For 7 crystals that contain tungsten, we calculated the mean nearest-neighbour distance and formation energy with PBE, using Quantum ESPRESSO, and the results are collected in the table below. The mean atomic mass in the table is not a calculated result, but follows directly from the chemical formula.

| crystal | structure | mean atomic mass (u) | mean nearest-neighbour distance (Å) | formation energy (eV/atom) |
|---|---|---|---|---|
| PdW | P4/mmm | 145.1 | 2.73 | 0.109 |
| ReW3 | Pm-3n | 184.4 | 2.59 | 0.031 |
| WSi2 | fluorite | 80.0 | 2.55 | 0.521 |
| ZrWC2 | P4/mmm | 74.8 | 2.24 | −0.357 |
| TaW5N6 | P3m1 | 98.7 | 1.99 | −0.174 |
| TiW2Si2C5 | R3m | 53.2 | 1.95 | 0.092 |
| WO3 | P4/nmm | 58.0 | 1.83 | −2.137 |

The largest mean nearest-neighbour distance in the table belongs to PdW (2.73 Å), and the smallest belongs to WO3 (1.83 Å). There is a broad tendency for the mean atomic mass to be higher in crystals whose mean nearest-neighbour distance is larger. The trend does not hold for PdW and ReW3. Although the mean nearest-neighbour distance of PdW, 2.73 Å, is larger than that of ReW3, 2.59 Å, its mean atomic mass is lower, at 145.1 u against 184.4 u.